### Zinc vacancies: calculated maximum gap near the Fermi level, defect formation energy and maximum shift of a host atom

This table reports calculated maximum gap near the Fermi level, defect formation energy and maximum shift of a host atom for 11 zinc vacancies. The calculations used r2SCAN in the unnamed plane-wave code.

| crystal | crystal structure | defect | max. gap near the Fermi level (eV) | defect formation energy (eV) | max. shift of a host atom (Å) |
|---|---|---|---|---|---|
| ZnCdO2 | Cm | Zn vacancy, +3% biaxial strain in the (10-10) plane, cell of 35 atoms | 0.37 | 5.8 | 0.60 |
| Zn2Hg3Te4Se | R3m | Zn vacancy (next to 3 Se and 1 Te), cell of 29 atoms | 0.38 | 1.8 | 0.31 |
| ZnCd3HgSe5 | Cm | Zn vacancy, cell of 39 atoms | 0.86 | 3.6 | 0.37 |
| Zn2SnO4 | spinel | Zn vacancy, cell of 27 atoms | 0.98 | 6.4 | 0.25 |
| Mg2ZnCdO4 | P3m1 | Zn vacancy, cell of 31 atoms | 1.33 | 6.2 | 0.20 |
| MgZn7O8 | Amm2 | Zn vacancy (site 2 of 4), cell of 31 atoms | 1.37 | 6.1 | 0.23 |
| Mg2Zn5O7 | R3m | Zn vacancy (site 3 of 5), cell of 41 atoms | 1.48 | 6.1 | 0.24 |
| MgZn6Te7 | R3m | Zn vacancy (site 2 of 6), cell of 41 atoms | 1.53 | 2.8 | 0.22 |
| KLaZnH6 | P3m1 | Zn vacancy, cell of 53 atoms | 2.05 | 3.9 | 0.35 |
| Zn2SeS | R3m | Zn vacancy (next to 1 S and 3 Se), cell of 27 atoms | 2.12 | 3.8 | 0.16 |
| MgZnSn2O6 | R3 | Zn vacancy, cell of 39 atoms | 2.72 | 7.1 | 0.20 |

Across the table, maximum shift of a host atom and maximum gap near the Fermi level tend to run in opposite directions: crystals with a larger maximum shift of a host atom mostly have a smaller maximum gap near the Fermi level. The Zn vacancy in KLaZnH6 and the Zn vacancy in Mg2ZnCdO4 depart from this tendency. The Zn vacancy in KLaZnH6 has the larger maximum shift of a host atom (0.35 Å against 0.20 Å), yet its maximum gap near the Fermi level (2.05 eV) is larger than that of the Zn vacancy in Mg2ZnCdO4 (1.33 eV).

All defects are taken as neutral. Their energies are given for atoms exchanged with the pure elements.